# Elemental crystals: calculated volume per atom and shortest interatomic distance

The table below lists the calculated volume per atom and shortest interatomic distance of 16 elemental crystals. All values were obtained with PBEsol in the unnamed plane-wave code.

```
crystal,structure,volume per atom (Å³),shortest distance (Å)
Na,hcp,36.37,3.72
Lu,hcp,27.55,3.34
Bi,C2/m,32.37,3.22
Hf,hcp,21.61,3.10
Sb,diamond,40.55,2.97
Ti,hcp,16.73,2.84
Nb,bcc,17.53,2.83
Ta,diamond,27.05,2.60
Cu,fcc,11.32,2.52
Ge,P4_32_12,20.37,2.48
Ru,Pm-3m,15.27,2.48
Ge,Ia-3,20.87,2.45
Be,hcp,7.83,2.20
Cr,diamond,15.70,2.17
S,P3_221,24.04,2.06
C,graphite,8.59,1.42
```

The values of the shortest interatomic distance span from 1.42 Å, found for C, to 3.72 Å, found for Na. Crystals with a larger shortest interatomic distance tend to have a larger volume per atom as well. An exception is Cu: its shortest interatomic distance is larger than that of S (2.52 Å against 2.06 Å), yet its volume per atom is smaller (11.32 Å³ against 24.04 Å³). The same kind of exception also appears for Lu and Sb, where the larger shortest interatomic distance belongs to Lu (3.34 Å against 2.97 Å) and yet the volume per atom of Lu is smaller, at 27.55 Å³ compared with 40.55 Å³ for Sb.